# Results for crystals of the CsCl type, lattice parameters a

With revPBE in VASP, the lattice parameters a were calculated for 6 crystals of the CsCl type. The results are listed in the table. No calculation gives the mean atomic mass. It is read from the formula.

| crystal | mean atomic mass (u) | a (Å) |
|---|---|---|
| PbTe | 167.40 | 4.0388 |
| PbSe | 143.09 | 3.8172 |
| PbS | 119.63 | 3.6871 |
| AgCl | 71.66 | 3.4921 |
| AlP | 28.98 | 3.1291 |
| AlNi | 42.84 | 2.9091 |

At the top of the range in lattice parameter a stands PbTe, with 4.0388 Å. At the bottom stands AlNi, with 2.9091 Å. The mean atomic mass and the lattice parameter a tend to rise together. A higher mean atomic mass is mostly found with a larger lattice parameter a. AlNi is an exception. Its mean atomic mass is higher than that of AlP (42.84 u against 28.98 u). Yet its lattice parameter a, 2.9091 Å, is smaller than that of AlP, 3.1291 Å.